In the table that follows, 15 crystals of three elements are listed together with their volume per atom, elastic constant C11 and density, as calculated with SevenNet-0 in SevenNet.

```
crystal              volume per atom (Å³)  C11 (GPa)  density (g/cm³)
Rh6GePb (P-6m2)                      15.4     148.60           12.096
TaNbN2 (P3m1)                        13.3     262.20            9.399
ThSbSe (P4/nmm)                      26.9      98.51            8.889
Fe2Co3Ni3 (R-3m)                     10.9     219.88            8.866
Al2RuMo5 (P-4m2)                     15.3     383.93            8.627
TiAl2Ir (I-4m2)                      14.9     193.06            8.168
SnPb2Se3 (P-3m1)                     29.3      66.71            7.267
EuPbTe2 (R-3m)                       35.7      58.51            7.152
Zr2NbO6 (P-3m1)                      11.1     319.24            6.177
Mg2CdAg (Heusler)                    19.9      48.71            5.607
MgGeO3 (R32)                         10.0     291.12            4.826
TiMnO3 (R-3)                         11.2     247.58            4.452
Ti3Al3C5 (P6_3/mmc)                  10.8     375.97            3.966
Mg4TeSe3 (P3m1)                      28.7      64.34            3.341
Mg3GaN (Pm-3m)                       16.4      70.97            3.170
```

As a rule, though not without exceptions, the crystals with the larger volumes per atom are those with the lower elastic constants C11. Comparison of Al2RuMo5 with Fe2Co3Ni3 shows a departure from this pattern. The volume per atom of Al2RuMo5 is larger (15.3 Å³ compared with 10.9 Å³), whereas its elastic constant C11 is higher (383.93 GPa compared with 219.88 GPa). A similar exception is presented by SnPb2Se3 relative to Mg2CdAg. The volume per atom of SnPb2Se3 is larger (29.3 Å³ against 19.9 Å³), while its elastic constant C11 is higher, with 66.71 GPa compared with 48.71 GPa. At one end of the range lies Al2RuMo5, with an elastic constant C11 of 383.93 GPa, and at the other end lies Mg2CdAg, with an elastic constant C11 of 48.71 GPa.